The table below collects the volumes per atom for 10 crystals of space group Cmmm, computed with PBE in CP2K. Mean atomic mass is different: there is no calculation behind it, just the chemical formula.

| crystal | mean atomic mass (u) | volume per atom (Å³) |
|---|---|---|
| Ge3SnSe4 | 81.56 | 24.1 |
| V2S5 | 37.45 | 22.0 |
| ZrW | 137.53 | 18.6 |
| Al6Cu2Ru | 43.34 | 16.6 |
| TaMo3 | 117.20 | 16.3 |
| CuBiF4 | 58.09 | 16.3 |
| TiTaN | 80.94 | 12.9 |
| Al3Ni2Cu | 43.65 | 12.5 |
| Hf3GeO8 | 61.34 | 11.8 |
| TiNbW2O8 | 53.04 | 11.3 |

Here the mean atomic mass doesn't say much about the volume per atom, and the two don't line up in any clear way. Similar mean atomic mass doesn't mean similar volume per atom, as Ge3SnSe4 (81.56 u) and TiTaN (80.94 u) show with a volume per atom of 24.1 Å³ and 12.9 Å³ respectively.